## Table of net spin moments per atom for crystals that contain manganese

This table covers net spin moments per atom for 14 crystals that contain manganese. The numbers come from calculations. They were run in the unnamed plane-wave code with HSE06. The geometries were not relaxed in this step. They had been relaxed with PBEsol before. The atomic mass column needs no calculation. The formula fixes it.

```
crystal            mean atomic mass (u)  net moment per atom (μB)
Mn3As (Pm-3n)                     59.93                       2.6
MnO (rock salt)                   35.47                       2.5
MnPtGe (P6_3/mmc)                107.55                       1.4
MnAlCo2 (Heusler)                 49.95                       1.3
Mn4SiGe3 (R3)                     58.22                       1.3
MnPtTe2 (Pmma)                   126.30                       1.0
MnInO3 (P6_3/mmc)                 43.55                       0.8
MnInO3 (Pnma)                     43.55                       0.8
Ca2Mn3O8 (C2/m)                   28.69                       0.7
Mn2ZnO6 (P-31m)                   30.14                       0.4
Mg3MnZn2O6 (P3m1)                 29.55                       0.4
Sr2MnGaO5F (Pmmm)                 39.89                       0.3
Sr3MnN3 (P6_3/m)                  51.40                       0.3
MnIr (P4/mmm)                    123.58                       0.0
```

The net spin moment per atom and the mean atomic mass show no clear relation in this table. Mn3As has the largest net spin moment per atom in the table, at 2.6 μB. MnIr has the smallest, at 0.0 μB.